Density of states near the Fermi level and work function of films that contain nitrogen

Ran 11 films that contain nitrogen in SIESTA with vdW-DF-C09. The table lists the resulting density of states near the Fermi level and work function. Structures were relaxed beforehand with a different method, PBEsol.

```
crystal         crystal structure                    film  DOS within 0.2 eV of the Fermi level (states/eV per atom)  work function (eV)
ZrN(10-10)                      –  8 Å, Zr at the surface                                                       0.36                2.73
TiN(001)                rock salt                  14.7 Å                                                       0.44                2.88
ZrTi5N6(100)                 C2/m                   6.4 Å                                                       0.36                3.08
Zr2HfN3(10-10)                  –  8 Å, Hf at the surface                                                       0.36                3.18
HfN(10-10)              NiAs type                  10.8 Å                                                       0.37                3.25
ZrHfN2(11-20)               P-6m2                   9.4 Å                                                       0.50                3.32
TiMoN(110)                 I4_1md                   4.4 Å                                                       1.01                3.38
Ti2Mo2CN(100)               I-4m2                   4.2 Å                                                       0.75                3.59
Zr2MoN3(10-10)                  –  8 Å, Mo at the surface                                                       0.61                3.64
HfMoN2(11-20)               P-6m2                   7.4 Å                                                       0.67                3.75
TaN(10-10)              NiAs type                   7.5 Å                                                       0.47                4.07
```

Density of states near the Fermi level and work function tend to rise together here. There are exceptions. Not all pairs follow. For TiMoN(110), density of states near the Fermi level is 1.01 states/eV per atom and work function is 3.38 eV. For TaN(10-10), density of states near the Fermi level is 0.47 states/eV per atom and work function is 4.07 eV. So the higher density of states near the Fermi level comes with the smaller work function here. Of these crystals, 4 contain molybdenum. Their densities of states near the Fermi level average 0.76 states/eV per atom, against 0.41 states/eV per atom for the others.